Crystals that contain nitrogen and their band gaps

We look at the band gaps of 8 crystals that contain nitrogen. The numbers are calculated, not measured. The method is WC, and the program is SIESTA 5.4.2. Structure relaxation was done separately, with PBEsol. The column for mean atomic mass comes from the chemical formula alone.

| crystal | structure | band gap (eV) | mean atomic mass (u) |
|---|---|---|---|
| TaN | WC type | 0.0 | 97 |
| TiTa2NbN4 | P3m1 | 0.0 | 70 |
| CdGe2SnN4 | Cm | 0.2 | 54 |
| ZrMoN2 | R-3m | 0.0 | 54 |
| Ti4Al2CN | P-3m1 | 0.0 | 34 |
| GaAlN2 | P3m1 | 2.8 | 31 |
| Sc3Al2N5 | Immm | 0.5 | 26 |
| BN | wurtzite | 5.1 | 12 |

Crystals with a larger band gap mostly have a lower mean atomic mass. This is a tendency, not a strict rule. One exception is CdGe2SnN4 against Ti4Al2CN. CdGe2SnN4 has the larger band gap (0.2 eV against 0.0 eV). Yet its mean atomic mass is higher: 54 u against 34 u.